### Films with (11-20) faces that contain nitrogen: density of states near the Fermi level and work function

Here are 8 films with (11-20) faces that contain nitrogen, and for each one we've got the density of states near the Fermi level and work function, computed with PBE using SIESTA 5.4.2. Before any of this, the crystal structures were relaxed using PBEsol.

```
crystal          crystal structure   film  DOS within 0.2 eV of the Fermi level (states/eV per atom)  work function (eV)
Zr2CN(11-20)                  R-3m  9.8 Å                                                        0.4                 2.7
Ti2AlN(11-20)             P6_3/mmc  7.4 Å                                                        0.6                 2.9
ZrNbCN(11-20)                 P3m1  6.2 Å                                                        0.5                 2.9
NbN(11-20)               NiAs type  5.9 Å                                                        0.7                 3.5
NbVCN(11-20)                  P3m1  4.3 Å                                                        0.8                 3.6
TaNbN2(11-20)                P-6m2  7.3 Å                                                        0.5                 3.8
Ta2W2CN3(11-20)               P3m1  7.3 Å                                                        0.4                 4.2
W2MoN3(11-20)                P-6m2  8.5 Å                                                        0.5                 4.2
```

If you try to line up work function against density of states near the Fermi level here, no pattern really shows up. The 4 crystals that contain niobium have a mean density of states near the Fermi level of 0.6 states/eV per atom, the rest 0.5 states/eV per atom.